For 8 films with (11-20) faces that contain tin, the table lists ionisation energy, electron affinity and band gap as calculated at the PBEsol level in GPAW.

```
crystal	crystal structure	film	ionisation energy (eV)	electron affinity (eV)	band gap (eV)
Si3Sn(11-20)	R3m	4.0 Å, H-capped	5.03	3.1	2.0
SiGeSn(11-20)	P3m1	8.3 Å, H-capped	4.50	3.5	1.0
SnPbSeS(11-20)	R3m	12.6 Å	4.68	3.5	1.1
SnPbTeS(11-20)	R3m	8.6 Å	4.53	3.7	0.8
Ge2SnSe3(11-20)	P3m1	8.0 Å	4.77	4.1	0.7
MgSnSb2(11-20)	R3m	4.6 Å	5.10	4.3	0.8
SiSnC2(11-20)	R3m	10.0 Å	5.06	4.7	0.4
ZnSnN2(11-20)	P3m1	6.8 Å	5.28	5.1	0.2
```

I find the largest value of electron affinity for ZnSnN2(11-20), 5.1 eV, and the smallest for Si3Sn(11-20), 3.1 eV. On the whole, the band gap falls as the electron affinity rises, though not for every pair. The tendency does not hold for MgSnSb2(11-20) and Ge2SnSe3(11-20). Although MgSnSb2(11-20) has the larger electron affinity, 4.3 eV compared with 4.1 eV, its band gap of 0.8 eV is larger than the 0.7 eV of Ge2SnSe3(11-20).